A table of Fermi velocity and Poisson's ratio for crystals of three elements

Calculated Fermi velocity and Poisson's ratio are given for 9 crystals of three elements, using AM05 as implemented in SIESTA 5.4.2.

| crystal | mean Fermi velocity (×10⁵ m/s) | Poisson's ratio |
|---|---|---|
| Cd2NF (R-3m) | 2.3 | 0.35 |
| NbNiSi (half-Heusler) | 3.2 | 0.32 |
| FeRu2Sn (Heusler) | 3.3 | 0.31 |
| CdCuS2 (P3m1) | 3.5 | 0.40 |
| TaNiSi (half-Heusler) | 3.9 | 0.33 |
| VMoH (Cm) | 5.5 | 0.33 |
| TaMoC2 (P4/mmm) | 7.1 | 0.25 |
| InCu2Sb (P-6m2) | 10.3 | 0.34 |
| LiGa2Pt (Heusler) | 11.0 | 0.35 |

With 0.40, the Poisson's ratio of CdCuS2 is the highest in the set. At the other end, TaMoC2 has 0.25. Across these crystals, Fermi velocity does not follow Poisson's ratio in any evident way.